**Calculated Fermi velocity and density of states near the Fermi level for crystals with the Heusler structure**

Using VASP 6.6.1 with TPSS, the Fermi velocity and density of states near the Fermi level of 8 crystals with the Heusler structure were calculated, and they are listed in the following table. The calculations used crystal structures that had been relaxed beforehand with r2SCAN. The column for mean atomic mass follows from the formula of each crystal and does not depend on the calculations.

| crystal | mean atomic mass (u) | mean Fermi velocity (×10⁵ m/s) | DOS within 0.2 eV of the Fermi level (states/eV per atom) |
|---|---|---|---|
| AlCuPd2 | 75.8 | 7.268 | 0.4 |
| CoCu2Sn | 76.2 | 3.947 | 0.7 |
| CuPd2Ge | 87.3 | 7.320 | 0.5 |
| Cu2PdSn | 88.1 | 9.763 | 0.3 |
| Cu2AgSn | 88.4 | 12.318 | 0.2 |
| InCuPd2 | 97.8 | 8.036 | 0.4 |
| CuPd2Sn | 98.8 | 9.035 | 0.4 |
| Cu2AuSn | 110.7 | 11.047 | 0.3 |

Among these crystals, the Fermi velocity is highest for Cu2AgSn (12.318 ×10⁵ m/s) and lowest for CoCu2Sn (3.947 ×10⁵ m/s). Crystals with a higher Fermi velocity mostly have a lower density of states near the Fermi level. An exception is CuPd2Ge, whose Fermi velocity of 7.320 ×10⁵ m/s is higher than that of AlCuPd2 (7.268 ×10⁵ m/s), while its density of states near the Fermi level, 0.5 states/eV per atom, is higher than that of AlCuPd2, 0.4 states/eV per atom.